Calculated volume per atom and net spin moment per atom are given for 12 crystals that contain titanium. The calculations were done with PBE in Quantum ESPRESSO 7.5.

| crystal | structure | volume per atom (Å³) | net moment per atom (μB) |
|---|---|---|---|
| TiMnO4 | Cmmm | 10.066 | 0.50 |
| TiFe2BiO6 | R3 | 11.790 | 0.01 |
| TiInO3 | R3c | 11.810 | 0.14 |
| Sr2TiRuO6 | P4/mmm | 12.262 | 0.07 |
| LiTi4TlO8 | F-43m | 12.348 | 0.06 |
| Sc2TiBiO6 | R3 | 12.720 | 0.10 |
| Ti7Al4Cu3 | P4mm | 15.398 | 0.02 |
| ZrTiCu2 | P4/mmm | 15.956 | 0.23 |
| HfTiV2O8 | Pm | 17.296 | 0.17 |
| TiSi2 | fluorite | 17.531 | 0.11 |
| Zr2TiAl | R-3m | 19.913 | 0.00 |
| TiAlSb2 | P-4m2 | 31.032 | 0.24 |

In this table, no clear relation is seen between net spin moment per atom and volume per atom. Of all entries, the net spin moment per atom of TiMnO4 is largest (0.50 μB). That of Zr2TiAl is smallest (0.00 μB).